This entry gives lattice parameter a, Debye temperature and shear modulus for 8 crystals of space group Fm-3m that contain oxygen. The values come from PBEsol calculations in VASP 6.6.1.

| crystal | a (Å) | elastic Debye temperature (K) | shear modulus (GPa) |
|---|---|---|---|
| Sr6SnPbO2 | 10.22 | 290.4 | 38.5 |
| Ba2HgTeO6 | 8.46 | 282.8 | 33.3 |
| SrHf2PbO6 | 8.20 | 455.5 | 97.9 |
| CsRbSb2O6 | 8.18 | 528.9 | 100.5 |
| Rb2BiAsO6 | 8.16 | 480.2 | 83.6 |
| K2TaBiO6 | 8.16 | 527.9 | 100.7 |
| Ba2ZrPdO6 | 8.13 | 515.0 | 96.1 |
| Sr2GaSbO6 | 7.88 | 564.8 | 97.3 |

- The largest lattice parameter a is that of Sr6SnPbO2, at 10.22 Å. The smallest lattice parameter a is that of Sr2GaSbO6, at 7.88 Å.
- The Debye temperature mostly runs against the lattice parameter a. A larger lattice parameter a tends to mean a lower Debye temperature.
- CsRbSb2O6 goes against this: its lattice parameter a is larger than that of Ba2ZrPdO6 (8.18 Å against 8.13 Å), yet its Debye temperature is higher (528.9 K against 515.0 K).